Crystals that contain silicon: calculated mean nearest-neighbour distance, Poisson's ratio, shear modulus and bulk modulus

This section collects the mean nearest-neighbour distance, Poisson's ratio, shear modulus and bulk modulus of 13 crystals that contain silicon. Every value was obtained from vdW-DF-cx calculations carried out in SIESTA 5.4.2.

| crystal | structure | mean nearest-neighbour distance (Å) | Poisson's ratio | shear modulus (GPa) | bulk modulus (GPa) |
|---|---|---|---|---|---|
| SiC | P6_3mc | 1.90 | 0.17 | 188 | 218.41 |
| SiC | wurtzite | 1.90 | 0.17 | 187 | 219.74 |
| SiC | zinc blende | 1.90 | 0.17 | 187 | 216.95 |
| SiSnC2 | P-4m2 | 2.00 | 0.21 | 118 | 161.28 |
| HfNiSi | half-Heusler | 2.49 | 0.26 | 92 | 165.39 |
| HfPtSi | half-Heusler | 2.63 | 0.33 | 70 | 181.81 |
| Si3Ge | P-4m2 | 2.39 | 0.22 | 57 | 82.28 |
| Mg2Si | antifluorite | 2.77 | 0.19 | 46 | 58.63 |
| Si3Sn | P-4m2 | 2.46 | 0.24 | 44 | 70.88 |
| HfSiC2 | P-4m2 | 2.00 | 0.39 | 41 | 174.58 |
| BaAlSiH | P3m1 | 2.16 | 0.19 | 41 | 51.39 |
| In2CdSiAs4 | I-42m | 2.50 | 0.30 | 26 | 56.23 |
| CaSiF6 | Fm-3m | 1.79 | 0.32 | 26 | 64.19 |

In these crystals, a higher Poisson's ratio generally goes along with a lower shear modulus. A counterexample is provided by HfNiSi, whose Poisson's ratio of 0.26 is higher than the 0.19 of BaAlSiH, while its shear modulus of 92 GPa is higher than that of BaAlSiH, which is 41 GPa. HfPtSi and Si3Sn also go against the tendency. Although the Poisson's ratio of HfPtSi is higher (0.33 compared with 0.24 for Si3Sn), its shear modulus of 70 GPa is higher than the 44 GPa found for Si3Sn.